**Comparing outward shift of the neighbours, defect formation energy and maximum shift of a host atom across point defects in crystals that contain titanium**

This table lists the outward shift of the neighbours, defect formation energy and maximum shift of a host atom of 6 point defects in crystals that contain titanium. The values were calculated with PBEsol in VASP.

```
crystal      crystal structure                                                defect  mean outward shift of neighbours (Å)  defect formation energy (eV)  max. shift of a host atom (Å)
KNaTiO3                   C2/c                           K vacancy, cell of 35 atoms                                 0.136                         4.030                           0.19
HfTi3N4                   Cmmm   N vacancy (next to 1 Hf and 5 Ti), cell of 31 atoms                                 0.083                         2.920                           0.10
TiFe2Sn                Heusler                   Sn-on-Ti antisite, cell of 32 atoms                                 0.014                         2.326                           0.04
TiAl2                 I4_1/amd  Al vacancy (next to 6 Al and 6 Ti), cell of 23 atoms                                −0.027                         1.789                           0.06
TiZn3               Cu3Au type                          Zn vacancy, cell of 31 atoms                                −0.007                         1.577                           0.04
TiTa2NbAl12               Pmmm     Ta-on-Al antisite (site 2 of 6), cell of 32 atoms                                 0.017                         1.023                           0.06
```

- Of all crystals in the table, the K vacancy in KNaTiO3 has the largest outward shift of the neighbours, at 0.136 Å. The Al vacancy in TiAl2 has the smallest outward shift of the neighbours, at −0.027 Å.
- Crystals with a larger maximum shift of a host atom tend to have a larger outward shift of the neighbours as well. This is a general trend and not a strict rule.
- One exception can be seen when the Al vacancy in TiAl2 is compared with the Sn-on-Ti antisite in TiFe2Sn. The Al vacancy in TiAl2 has the larger maximum shift of a host atom, 0.06 Å against 0.04 Å. But its outward shift of the neighbours is smaller, −0.027 Å against 0.014 Å.

The defects are neutral. Their energies are for atoms exchanged with the pure elements.